### A table of crystals that contain molybdenum with their density and volume per atom

Calculations with rSCAN in VASP give the density and volume per atom for the 14 crystals that contain molybdenum in the table below. The mean atomic mass is not a result of the calculations. It follows directly from the formula of each crystal.

| crystal | density (g/cm³) | volume per atom (Å³) | mean atomic mass (u) |
|---|---|---|---|
| Al10WMo (P321) | 5.04 | 15.1 | 45.80 |
| AlMoN2 (P3m1) | 5.65 | 11.1 | 37.74 |
| MoB3 (R-3m) | 5.83 | 9.1 | 32.09 |
| MoSi2 (P6_222) | 6.31 | 13.3 | 50.71 |
| VMoC2 (P-3m1) | 7.18 | 9.9 | 42.73 |
| CrMoC2 (R-3m) | 7.39 | 9.7 | 42.99 |
| AlNiCuMo (Pmmm) | 7.86 | 12.9 | 61.29 |
| Nb5MoN6 (P-6m2) | 8.20 | 10.9 | 53.71 |
| WMoSbAsP2 (Pm) | 8.77 | 17.0 | 89.74 |
| WMoN2 (P6_3/mmc) | 12.78 | 10.0 | 76.95 |
| WMo (CsCl type) | 14.83 | 15.7 | 139.90 |
| Ta2WMo2 (Fmmm) | 14.84 | 16.5 | 147.53 |
| W4Mo3 (Fmm2) | 15.32 | 15.8 | 146.17 |
| Ag3Ir3W4Mo2 (Pm) | 16.48 | 15.3 | 152.29 |

Crystals with a higher mean atomic mass mostly have a larger volume per atom as well. One exception: WMoN2 has a higher mean atomic mass than Al10WMo (76.95 u against 45.80 u), while its volume per atom is smaller (10.0 Å³ against 15.1 Å³). Of all the crystals in the table, WMoSbAsP2 has the largest volume per atom, 17.0 Å³, and MoB3 the smallest, 9.1 Å³. Averaged over the 7 crystals that contain tungsten, the volume per atom is 15.1 Å³, compared with 11.0 Å³ for the remaining crystals. Keep in mind that such calculations cannot show whether every one of these crystals can be made, and some are known only on paper.